### Crystals that contain sodium, with computed effective electron mass and volume per atom

Listed below are the effective electron mass and volume per atom of 14 crystals that contain sodium. None of the values is taken from experiment: each was calculated with PBEsol, with CP2K used for the runs.

| crystal | structure | electron mass (mₑ) | volume per atom (Å³) |
|---|---|---|---|
| Na3LiC2O6 | P-6m2 | 0.662 | 12.360 |
| Na3SbO4 | I-43m | 0.376 | 13.698 |
| NaZnP | half-Heusler | 0.046 | 18.678 |
| NaLiCO3 | P6_3/mmc | 0.723 | 12.180 |
| Na3NbO8 | I-42m | 2.226 | 12.521 |
| NaLaZr2O6 | Fm-3m | 0.449 | 13.860 |
| Cs2NaLaCl6 | Fm-3m | 1.620 | 32.770 |
| RbNaMg2F6 | P4/mmm | 0.509 | 12.991 |
| NaNbS2 | P6_3/mmc | 0.517 | 17.787 |
| CsNaF2 | R-3m | 0.492 | 19.088 |
| NaPN2 | I-42d | 0.866 | 10.904 |
| K2NaRhF6 | Fm-3m | 1.797 | 14.609 |
| NaReO4 | I4_1/amd | 2.896 | 16.419 |
| NaLaSn2O6 | Fm-3m | 0.176 | 13.488 |

At one end of the range lies NaReO4, whose effective electron mass of 2.896 mₑ is the largest in the table. At the other end lies NaZnP, with 0.046 mₑ. The volume per atom and the effective electron mass appear to vary independently of each other in this set. Although the volume per atom is almost equal for Na3LiC2O6 (12.360 Å³) and Na3NbO8 (12.521 Å³), a clear difference in effective electron mass is found, 0.662 mₑ compared with 2.226 mₑ.